Calculations with LDA, performed in GPAW 26.7.0, provide the band gap, volume per atom and bulk modulus of the 6 crystals of space group Fm-3m that contain tin shown below.

```
crystal    band gap (eV)  volume per atom (Å³)  bulk modulus (GPa)
LaYSn6              0.00                  25.0                69.5
Sc6InSnB2           0.00                  19.0                91.5
Ba2TiSnO6           3.13                  12.9               180.5
Sr2TiSnO6           3.26                  12.2               186.2
Ba2ZrSnO6           4.43                  13.9               172.8
Sr2ZrSnO6           4.48                  13.2               176.2
```

The largest volume per atom belongs to LaYSn6 (25.0 Å³), the smallest to Sr2TiSnO6 (12.2 Å³). Each crystal's rank in bulk modulus, counted from the top, equals its rank in volume per atom counted from the bottom. Band gaps calculated with LDA are usually smaller than measured ones. Calculations with LDA generally give slightly smaller volumes than measurement, and hence slightly higher densities.